A table of crystals of space group P3m1 with elastic constant C33 and transverse speed of sound

This table lists 18 crystals of space group P3m1. For each one it gives the elastic constant C33 and transverse speed of sound. All values were calculated with PBE in VASP.

| crystal | C33 (GPa) | transverse speed of sound (km/s) |
|---|---|---|
| SiC | 534 | 7.7 |
| YScAlN3 | 413 | 4.7 |
| Si4GeSn | 155 | 3.7 |
| TaVC | 448 | 3.4 |
| Be3HgS4 | 198 | 3.2 |
| Al2GaSbAs2 | 118 | 2.8 |
| ZnBeCdS3 | 148 | 2.7 |
| MnZnSO | 132 | 2.6 |
| GaAlSb2 | 103 | 2.4 |
| MgZn3Te2S2 | 93 | 2.3 |
| Zn3Te2Se | 90 | 2.1 |
| Zn4Te3Se | 92 | 2.1 |
| GdLuO3 | 172 | 2.0 |
| GaIn2Sb2N | 99 | 1.9 |
| LiAgF2 | 149 | 1.7 |
| ZnHgTeSe | 83 | 1.6 |
| ZnCdHgTe3 | 68 | 1.5 |
| CuAgCl2 | 66 | 1.2 |

Now compare the transverse speed of sound with the elastic constant C33. A higher transverse speed of sound mostly comes with a higher elastic constant C33. The trend isn't perfect. Compare Al2GaSbAs2 with GdLuO3. Transverse speed of sound: 2.8 km/s and 2.0 km/s. Elastic constant C33: 118 GPa and 172 GPa. So Al2GaSbAs2 has the higher transverse speed of sound, but its elastic constant C33 is lower. For the transverse speed of sound, the two ends are SiC at 7.7 km/s and CuAgCl2 at 1.2 km/s.